**Calculated minimum direct gap and effective hole mass of crystals of space group R32**

We calculate the minimum direct gap and effective hole mass of 11 crystals of space group R32 with r2SCAN in VASP, and the following table reports the results. The crystal structures used here come from an earlier relaxation with PBEsol. The column of mean atomic masses follows from the formulas and owes nothing to the calculations.

```
crystal    minimum direct gap (eV)  mean atomic mass (u)  hole mass (mₑ)
SrLa2TiO6                    2.517                 50.93            3.75
Y2SnPbO6                     1.565                 59.97            2.80
Sc2ZrPbO6                    2.766                 48.43            2.76
Y2TiSnO6                     1.085                 44.04            2.38
LaIn2BiO6                    2.379                 67.35            2.08
ZnSnO3                       1.834                 46.42            1.65
SrTiAl2O6                    2.182                 28.54            1.35
BaHfAl2O6                    3.789                 46.58            1.08
LuYAl2O6                     5.993                 41.38            0.93
LaLuSc2O6                    4.454                 49.98            0.84
SnPbBi2O6                    1.093                 83.99            0.37
```

LuYAl2O6 shows the largest minimum direct gap in the table (5.993 eV), while Y2TiSnO6 shows the smallest (1.085 eV). In this table the minimum direct gap and the effective hole mass show no clear relation. The minimum direct gap hardly separates Y2TiSnO6 from SnPbBi2O6 (1.085 eV against 1.093 eV), but the effective hole mass does: 2.38 mₑ for Y2TiSnO6, 0.37 mₑ for SnPbBi2O6.